The table lists the refractive index at 589 nm with excitons and energy of the first bright exciton of 14 crystals of two elements, calculated with HSE06+BSE in VASP. All structures were taken from prior relaxations with r2SCAN.

\begin{tabular}{lrrr}
\hline
crystal & structure & refractive index at 589 nm, with excitons & first bright exciton (eV) \\
\hline
Al2O3 & Cmc2\_1 & 1.653 & 5.12 \\
BaF2 & P-62m & 1.663 & 7.26 \\
BeO & P4\_2/mnm & 1.741 & 8.56 \\
Al2O3 & C2/m & 1.774 & 6.32 \\
CaCl2 & Pbcn & 1.835 & 6.00 \\
CaCl2 & Pnnm & 1.852 & 5.82 \\
TiO2 & Fd-3m & 1.967 & 3.91 \\
HfO2 & I4\_1/amd & 2.074 & 5.75 \\
HfO2 & Pbcn & 2.089 & 5.81 \\
Ta2O5 & C2/m & 2.092 & 4.04 \\
ZrO2 & I4\_1/amd & 2.157 & 5.22 \\
Rb2O & antifluorite & 2.161 & 2.73 \\
SeO2 & P2\_12\_12\_1 & 2.192 & 3.77 \\
TiO2 & I4\_1/amd & 2.584 & 3.60 \\
\hline
\end{tabular}

The energy of the first bright exciton was highest for BeO, with 8.56 eV, and lowest for Rb2O, with 2.73 eV. The energy of the first bright exciton mostly fell as the refractive index at 589 nm with excitons rose across the table. CaCl2 (Pbcn) (refractive index at 589 nm with excitons 1.835, energy of the first bright exciton 6.00 eV) and Al2O3 (Cmc2_1) (refractive index at 589 nm with excitons 1.653, energy of the first bright exciton 5.12 eV) did not fit: the crystal with the higher refractive index at 589 nm with excitons had the higher energy of the first bright exciton. ZrO2 and TiO2 (Fd-3m) formed a further exception. ZrO2 had the higher refractive index at 589 nm with excitons (2.157 against 1.967), yet its energy of the first bright exciton was higher (5.22 eV against 3.91 eV). The series TiO2 (I4_1/amd) 3.60 eV, ZrO2 5.22 eV, HfO2 (I4_1/amd) 5.75 eV differed in one element only, taken down a group, and the energy of the first bright exciton grew at each step. ZrO2 and Rb2O had nearly the same refractive index at 589 nm with excitons (2.157 and 2.161) but clearly different energies of the first bright exciton (5.22 eV and 2.73 eV).